We calculated the formation energy and mean nearest-neighbour distance for 11 crystals that contain silver and collected the results in the table below. The method was PBEsol, and the program was VASP 6.6.1.

```
crystal       structure  formation energy (eV/atom)  mean nearest-neighbour distance (Å)
BaAg2GeSeS3          Cm                       -0.77                                2.437
NaTiAgWO6            R3                       -2.14                                1.966
Ti3Ag          P6_3/mmc                        0.09                                2.806
Ag3BiO3             R3c                       -0.45                                2.095
LiTiAg2         Heusler                        0.03                                2.739
Ag2Au3Pt4Sn3      P-3m1                       -0.17                                2.753
Ba2LaAg3O6       P4/mmm                       -1.69                                2.229
In5Ag4Au3            Cm                       -0.09                                2.778
CuAgSn2            Pmm2                        0.13                                2.743
InAg5SnSb          Pmm2                        0.03                                2.922
Ag4Te3             R-3m                        0.02                                2.845
```

- Of all the crystals, CuAgSn2 had the highest formation energy (0.13 eV/atom), while NaTiAgWO6 had the lowest (-2.14 eV/atom).
- When we sorted the crystals by mean nearest-neighbour distance, the formation energy mostly rose along with it: where the mean nearest-neighbour distance was larger, the formation energy was usually higher too.
- The trend breaks for Ag4Te3 and CuAgSn2. Although the mean nearest-neighbour distance of Ag4Te3 is larger (2.845 Å, compared with 2.743 Å for CuAgSn2), the formation energy of Ag4Te3 is lower (0.02 eV/atom, compared with 0.13 eV/atom).
- A second case that broke the pattern involved In5Ag4Au3 and LiTiAg2. For In5Ag4Au3 we obtained a mean nearest-neighbour distance of 2.778 Å and a formation energy of -0.09 eV/atom, and for LiTiAg2 a mean nearest-neighbour distance of 2.739 Å and a formation energy of 0.03 eV/atom. So In5Ag4Au3 had the larger mean nearest-neighbour distance, but its formation energy was lower.
- It was also useful to average by group. For the 3 crystals that contain oxygen, the mean formation energy came to -1.43 eV/atom, compared with -0.09 eV/atom for the remaining crystals.